Table of densities of states near the Fermi level for 13 crystals that contain copper. The calculations were done in FLEUR MaX-R8.1 with PW91. All geometries had been relaxed with r2SCAN before this step. For the mean atomic mass, the formula is all we need, so it isn't a result of the calculations.

| crystal | DOS within 0.2 eV of the Fermi level (states/eV per atom) | mean atomic mass (u) |
|---|---|---|
| CuPbTe2 (P4/mmm) | 0.661 | 131.5 |
| CuPbSe2 (P4/mmm) | 0.599 | 107.2 |
| InCu3Ag2Sn2 (Pm) | 0.342 | 94.8 |
| TlCu4Se3 (P4/mmm) | 0.381 | 86.9 |
| CuPbS2 (P4/mmm) | 0.573 | 83.7 |
| CsCu4Se3 (P4/mmm) | 0.455 | 78.0 |
| ZnCuSe2 (R3m) | 0.493 | 71.7 |
| KCu4Se3 (P4/mmm) | 0.386 | 66.3 |
| NaCu4Se3 (P4/mmm) | 0.371 | 64.3 |
| Al4CuRh (Cmmm) | 0.404 | 45.7 |
| AlCu (P-1) | 0.215 | 45.3 |
| Al2Cu (I4/mmm) | 0.348 | 39.2 |
| Ca2CuO3 (Immm) | 0.120 | 31.9 |

On the whole, crystals with a higher mean atomic mass also have a higher density of states near the Fermi level, though not every pair follows this. InCu3Ag2Sn2 and Al4CuRh don't fit this. The mean atomic mass of InCu3Ag2Sn2 is higher (94.8 u vs. 45.7 u), but its density of states near the Fermi level of 0.342 states/eV per atom is lower than the 0.404 states/eV per atom of Al4CuRh.

TlCu4Se3 and ZnCuSe2 are another exception: TlCu4Se3 has the higher mean atomic mass (86.9 u against 71.7 u), yet its density of states near the Fermi level is lower than that of ZnCuSe2 (0.381 states/eV per atom against 0.493 states/eV per atom). Of all crystals in the table, CuPbTe2 has the highest density of states near the Fermi level (0.661 states/eV per atom) and Ca2CuO3 the lowest density of states near the Fermi level (0.120 states/eV per atom). In the series CuPbS2 0.573 states/eV per atom, CuPbSe2 0.599 states/eV per atom, CuPbTe2 0.661 states/eV per atom, one element moves down its group and the density of states near the Fermi level increases at every step. On average, the density of states near the Fermi level is 0.611 states/eV per atom for the 3 crystals that contain lead and 0.351 states/eV per atom for the others.